The table below lists the band gap, mean nearest-neighbour distance and maximum zone-centre phonon frequency without LO shift of 14 crystals that contain gallium, all calculated with PBEsol in the unnamed plane-wave code.

```
crystal                band gap (eV)  mean nearest-neighbour distance (Å)  max. phonon at Γ, no LO shift (cm⁻¹)
Al2GaB3P6 (P3m1)                0.24                                2.093                                   729
GaBO3 (R-3c)                    4.16                                1.503                                  1236
GaSb (zinc blende)              0.00                                2.646                                   218
AlGa2C2 (I4/mmm)                0.00                                2.048                                   687
AlGa2InAs4 (P-4m2)              0.38                                2.480                                   365
AlGa7As8 (P-4m2)                0.58                                2.451                                   380
LiGaMo2O8 (P-1)                 3.40                                1.802                                   975
AlGaInSb3 (Cm)                  0.27                                2.677                                   306
EuAl2GaAs (P3m1)                0.00                                2.625                                   293
GaAuTeSe (I2_12_12_1)           0.00                                2.543                                   213
Ga3CuP2Se2 (P-4m2)              0.44                                2.361                                   364
GaInSe3 (C2/m)                  0.00                                2.559                                   226
V2Ga (I4/mmm)                   0.00                                2.552                                   269
CaGaInTe4 (I-4)                 0.66                                2.732                                   208
```

The maximum zone-centre phonon frequency without LO shift ranges from 208 cm⁻¹ for CaGaInTe4 up to 1236 cm⁻¹ for GaBO3. On the whole, the mean nearest-neighbour distance decreases as the maximum zone-centre phonon frequency without LO shift increases. Check AlGaInSb3 and GaAuTeSe for yourself. AlGaInSb3 has the higher maximum zone-centre phonon frequency without LO shift (306 cm⁻¹, against 213 cm⁻¹ for GaAuTeSe), yet its mean nearest-neighbour distance (2.677 Å) is larger than that of GaAuTeSe (2.543 Å).